The following data cover 7 crystals with the rutile structure that contain fluorine. Their band gaps were calculated with PBEsol, using the unnamed code. Unlike the other values, the mean atomic mass is fixed by the formula and was not calculated. As is usual for PBEsol, the band gaps given here are likely to be smaller than those measured.

| crystal | band gap (eV) | mean atomic mass (u) |
|---|---|---|
| ZnF2 | 3.5 | 34.5 |
| CuF2 | 0.0 | 33.8 |
| BeF2 | 8.9 | 15.7 |
| MgF2 | 6.9 | 20.8 |
| PdF2 | 0.0 | 48.1 |
| WF2 | 0.0 | 73.9 |
| FeF2 | 0.2 | 31.3 |

There is a general tendency for a larger band gap to be accompanied by a lower mean atomic mass. Compare ZnF2 with CuF2: the band gap is 3.5 eV for ZnF2 and 0.0 eV for CuF2, so larger for ZnF2, whereas the mean atomic mass of ZnF2, 34.5 u, is higher than that of CuF2, 33.8 u.